Computed mean nearest-neighbour distance, formation energy and density for a set of crystals that contain gold

The following table contains calculated values of mean nearest-neighbour distance, formation energy and density for 8 crystals that contain gold. The calculations were carried out in SIESTA with PBEsol. It should be kept in mind that the mean atomic mass follows from the formula and is not a result of the calculations.

```
crystal      structure  mean nearest-neighbour distance (Å)  mean atomic mass (u)  formation energy (eV/atom)  density (g/cm³)
ZrAu4S4          I-42m                                2.496                 111.9                       -0.27              8.4
Cu4AuSn          F-43m                                2.594                  95.0                       -0.02             11.3
In2CuAu           Cmmm                                2.759                 122.5                       -0.02              9.9
AuW3             Fm-3m                                2.761                 187.1                        0.55             19.2
CuAu2Pd3Sn2       Pmm2                                2.793                 126.8                       -0.27             12.8
InAu4Sb             R3                                2.847                 170.7                       -0.03             14.2
AgAu3            P-3m1                                2.882                 174.7                       -0.02             16.9
AuSn4           I4_1/a                                2.894                 134.4                       -0.05              8.7
```

It can be seen that mean atomic mass and mean nearest-neighbour distance mostly rise together: the crystals with a higher mean atomic mass usually have a larger mean nearest-neighbour distance. Not all crystals follow the trend, as AuW3 and AuSn4 show. The mean atomic mass is higher for AuW3 (187.1 u versus 134.4 u), but the mean nearest-neighbour distance of AuW3, 2.761 Å, is smaller than that of AuSn4, 2.894 Å.